### A table of crystals with the cubic perovskite structure with their minimum direct gap, lattice parameter a and density

For 9 crystals with the cubic perovskite structure, the minimum direct gap, lattice parameter a and density were calculated with vdW-DF-cx, using SIESTA, and are collected in the table that follows.

| crystal | minimum direct gap (eV) | a (Å) | density (g/cm³) |
|---|---|---|---|
| SrZrO3 | 3.565 | 4.138 | 5.317 |
| CsPbF3 | 2.861 | 4.849 | 5.784 |
| HfPbO3 | 2.427 | 4.129 | 10.234 |
| PbZrO3 | 2.397 | 4.157 | 8.007 |
| CsPbCl3 | 2.031 | 5.666 | 4.075 |
| SrSnO3 | 1.641 | 4.091 | 6.168 |
| CsPbBr3 | 1.610 | 5.920 | 4.641 |
| CsPbI3 | 1.285 | 6.294 | 4.801 |
| CsSnI3 | 0.302 | 6.219 | 4.366 |

Among these crystals, CsPbI3 has the largest lattice parameter a and SrSnO3 the smallest. The density and the lattice parameter a tend to move in opposite directions: where the density is higher, the lattice parameter a is mostly smaller. Consider, as a counterexample, CsPbI3 and CsPbCl3. The density is 4.801 g/cm³ for CsPbI3 and 4.075 g/cm³ for CsPbCl3, whereas the lattice parameter a is 6.294 Å and 5.666 Å, so the lattice parameter a of CsPbI3 is larger despite its higher density. Averaged over the 4 crystals that contain oxygen, the lattice parameter a is 4.129 Å. For the remaining crystals the mean is 5.790 Å.